The table below lists the density and bulk modulus of 11 crystals of space group Fmm2. I calculated all values with EAM in LAMMPS.

| crystal | density (g/cm³) | bulk modulus (GPa) |
|---|---|---|
| W4Mo3 | 15.354 | 293.43 |
| TaW3Mo | 17.013 | 275.70 |
| TaW2Mo2 | 15.255 | 267.40 |
| Ta2W2Mo | 16.534 | 249.86 |
| NiAu2Pd2Pt3 | 17.383 | 216.48 |
| Fe2CoNi2Pt3 | 15.175 | 213.94 |
| Fe2Co3Ni2Pt | 11.109 | 187.53 |
| CoNi12PdPt2 | 11.436 | 184.98 |
| Fe4Co6NiPt | 10.106 | 166.47 |
| Ni3Au2Pd2Pt | 14.509 | 165.90 |
| Al3Cu2Pt | 7.582 | 84.20 |

Of all entries, NiAu2Pd2Pt3 has the highest density, at 17.383 g/cm³, and Al3Cu2Pt the lowest, at 7.582 g/cm³. I see a tendency for bulk modulus and density to go up together, with some exceptions. Not every pair fits. The density of W4Mo3 is lower than that of NiAu2Pd2Pt3 (15.354 g/cm³ against 17.383 g/cm³), although the bulk modulus of W4Mo3 is higher (293.43 GPa against 216.48 GPa).